A look at maximum atomic spin moment and gap between filled and empty levels in point defects in crystals that contain carbon

The table below lists the maximum atomic spin moment and gap between filled and empty levels of 7 point defects in crystals that contain carbon, all calculated with PBE in VASP. Structural relaxation was done beforehand, with PBEsol.

```
crystal  crystal structure                                                                     defect  max. spin moment of an atom (μB)  gap between filled and empty levels (eV)
ZrSiC2                 R3m        B-doped, +3.6% biaxial strain in the (0001) plane, cell of 28 atoms                               0.2                                       0.0
GePbC2               P-4m2                                           H interstitial, cell of 33 atoms                               0.2                                       0.0
ScAlTeC                R3m                                               Sc vacancy, cell of 27 atoms                               0.3                                       0.4
B3PC6N2                 P1                                                  O-doped, cell of 48 atoms                               0.3                                       0.3
CsBC7                 Amm2                                                B vacancy, cell of 35 atoms                               0.3                                       0.6
BC2N                P222_1  N interstitial, −0.8% biaxial strain in the (010) plane, cell of 65 atoms                               0.4                                       1.0
GeC3O8                  C2                                                                    6.25% N                               0.5                                       0.5
```

Where the gap between filled and empty levels is larger, the maximum atomic spin moment is mostly larger too. The B vacancy in CsBC7 and GeC3O8 with 6.25% N go against this tendency. The B vacancy in CsBC7 has the larger gap between filled and empty levels (0.6 eV against 0.5 eV), yet its maximum atomic spin moment is smaller than that of GeC3O8 with 6.25% N: 0.3 μB compared with 0.5 μB. The 3 crystals that contain boron have a mean gap between filled and empty levels of 0.6 eV, the others one of 0.2 eV.